### Band gaps for crystals that contain tin

The following 8 crystals that contain tin are listed with their band gaps, as calculated in VASP 6.6.1 with LAK. The calculations use structures relaxed earlier with r2SCAN. Mean atomic mass: from the formula, not from the calculations.

```
crystal     structure  band gap (eV)  mean atomic mass (u)
SiGeSn2Te8       Pmmm          0.000                   113
PtSn3P2            P1          0.000                   102
Si2Ge3Sn         Imm2          0.744                    65
Si3Ge2Sn         Imm2          0.586                    58
ScTaSn2O6      P4/mmm          2.112                    56
NaNbSnBiO6      F-43m          0.000                    54
BaMgSn2O6      P4/mmm          2.379                    50
Mg4ZrSnO8        P2/m          4.502                    31
```

As a tendency, band gap is smaller in crystals whose mean atomic mass is higher. One exception: Si2Ge3Sn, with mean atomic mass 65 u, has a band gap of 0.744 eV, while NaNbSnBiO6, with mean atomic mass 54 u, has 0.000 eV. So Si2Ge3Sn has the higher mean atomic mass but its band gap is larger. Crystals that contain oxygen (4 of them) average 2.248 eV in band gap. The remaining crystals average 0.333 eV.